The table lists 12 films that contain germanium with their work function and density of states near the Fermi level. All values were calculated with r2SCAN in GPAW 26.7.0. Before these calculations, the structures had been relaxed with PBEsol.

| crystal | crystal structure | film | work function (eV) | DOS within 0.2 eV of the Fermi level (states/eV per atom) |
|---|---|---|---|---|
| Ti2Ga3Ge3(100) | – | 8 Å, Ge at the surface | 4.341 | 0.443 |
| NaAlGe(100) | P4/nmm | 10.4 Å | 3.524 | 0.149 |
| Hf5Ge3Pb2Te5(100) | – | 10 Å, Pb at the surface | 4.278 | 0.307 |
| MoGe2(100) | Pnma | 6.3 Å | 4.843 | 0.589 |
| W2MoSi5Ge(010) | Cm | 6.8 Å | 4.309 | 0.692 |
| TiGe2(001) | – | 11 Å, Ti at the surface | 4.103 | 0.647 |
| Ti2Si3Ge(100) | C2 | 6.3 Å | 4.258 | 0.581 |
| CaGeBP(100) | – | 8 Å, Ge at the surface | 3.734 | 0.251 |
| TiMoSi2Ge2(100) | C2 | 4.2 Å | 4.637 | 0.440 |
| TaSiGe(0001) | P3_212 | 11.1 Å | 4.273 | 0.636 |
| Hf2Ge2SbP(100) | – | 8 Å, P at the surface | 4.299 | 0.532 |
| Si2GeC(100) | Pmn2_1 | 5.0 Å | 4.979 | 0.412 |

The highest density of states near the Fermi level belongs to W2MoSi5Ge(010), at 0.692 states/eV per atom. The lowest belongs to NaAlGe(100), at 0.149 states/eV per atom. The work function does not follow the density of states near the Fermi level in any clear way here.